**Results for crystals that contain sodium, band gap, density, volume per atom and formation energy**

The table lists band gap, density, volume per atom and formation energy for 12 crystals that contain sodium, all calculated with PBEsol in VASP 6.6.1.

```
crystal     structure  band gap (eV)  density (g/cm³)  volume per atom (Å³)  formation energy (eV/atom)
Na3N           P6/mmm            0.0            1.719                 20.04                      0.2375
Na6SO5             P3            1.4            2.483                 13.93                     -1.0690
NaPH4O5        P2_1/m            5.4            2.182                  9.55                     -1.6858
Na3TaNb2O9         Cm            2.1            5.202                 12.34                     -2.6311
Na2Ni2CS         P4mm            0.0            3.359                 17.09                     -0.0634
NaLi3Cr2O8       C2/m            2.5            2.854                 11.46                     -2.0411
NaNiO2           R-3m            0.0            4.848                  9.73                     -1.1832
NaPtGe3          I4mm            0.0            7.367                 19.65                     -0.2823
NaLiCu2Se2       Immm            0.8            3.480                 25.05                     -0.4759
Na2Mg5Sn3      I4/mmm            0.0            3.415                 25.46                     -0.1961
RbK3Na4Te4      P-43m            2.0            2.846                 39.14                     -0.8974
NaNbNCl         P-6m2            0.0            4.681                 14.67                     -0.6876
```

Set side by side, band gap and formation energy mostly run against each other, a larger band gap going with a lower formation energy. An exception is NaLiCu2Se2 against NaNiO2. Its band gap is larger (0.8 eV against 0.0 eV), yet its formation energy is higher (-0.4759 eV/atom against -1.1832 eV/atom).